Using GPAW 26.7.0, the maximum gap near the Fermi level and maximum atomic spin moment of 6 point defects in crystals that contain oxygen were calculated with RPBE. The results are tabulated below. Structural relaxation had been carried out separately, with PBEsol, prior to these calculations.

| crystal | crystal structure | defect | max. gap near the Fermi level (eV) | max. spin moment of an atom (μB) |
|---|---|---|---|---|
| Ga2O3 | R-3c | Ga vacancy, cell of 39 atoms | 2.6 | 0.3 |
| Li2H2SeO5 | P2_1 | 10% N | 2.5 | 0.3 |
| Mg2ZnO3 | Immm | Zn vacancy, +1.5% biaxial strain in the (001) plane, cell of 29 atoms | 3.3 | 0.1 |
| MgZnO2 | P3m1 | Cu-doped, cell of 36 atoms | 1.2 | 0.6 |
| Mg5CdO6 | C2/m | Mg vacancy (site 2 of 3), cell of 23 atoms | 3.2 | 0.2 |
| ScZnGaO4 | R3m | Ga vacancy, cell of 27 atoms | 2.8 | 0.2 |

The maximum gap near the Fermi level ranges from 1.2 eV for Cu-doped MgZnO2 to 3.3 eV for the Zn vacancy in Mg2ZnO3. Crystals with a larger maximum atomic spin moment mostly have a smaller maximum gap near the Fermi level.